# Calculated densities of states near the Fermi level of crystals that contain copper

Calculations with rSCAN in GPAW gave the densities of states near the Fermi level of 16 crystals that contain copper. The table shows the results. These calculations start from structures relaxed beforehand with r2SCAN. The mean atomic mass is set by the formula of each crystal. The calculations do not affect it.

| crystal | structure | DOS within 0.2 eV of the Fermi level (states/eV per atom) | mean atomic mass (u) |
|---|---|---|---|
| Mg2Cu | antifluorite | 0.447 | 37.4 |
| CuO | P4_2/mmc | 0.551 | 39.8 |
| Al3NiCu2 | P-3m1 | 0.181 | 44.5 |
| KCuP | P6_3/mmc | 0.618 | 44.5 |
| Al3Cu2Rh | P4/mmm | 0.331 | 51.8 |
| Rb2Cu3S4 | Fmmm | 0.863 | 54.4 |
| TaAl5CuMo | P4/mmm | 0.385 | 59.4 |
| Al4CuIr | I422 | 0.332 | 60.6 |
| AlCu2Ag | R3m | 0.260 | 65.5 |
| Cu3Se2 | P4mm | 0.517 | 69.7 |
| Nb3AlCu2 | P4/mmm | 0.617 | 72.1 |
| InCu3 | Cu3Au type | 0.274 | 76.4 |
| Ba2Cu2AsP | P-6m2 | 0.106 | 84.6 |
| Cu3Te2 | P4mm | 0.398 | 89.2 |
| InCu | R-3m | 0.348 | 89.2 |
| TaCu | R-3m | 0.719 | 122.2 |

The density of states near the Fermi level is highest for Rb2Cu3S4, at 0.863 states/eV per atom. It is lowest for Ba2Cu2AsP, at 0.106 states/eV per atom. We find no clear link between the mean atomic mass and the density of states near the Fermi level here.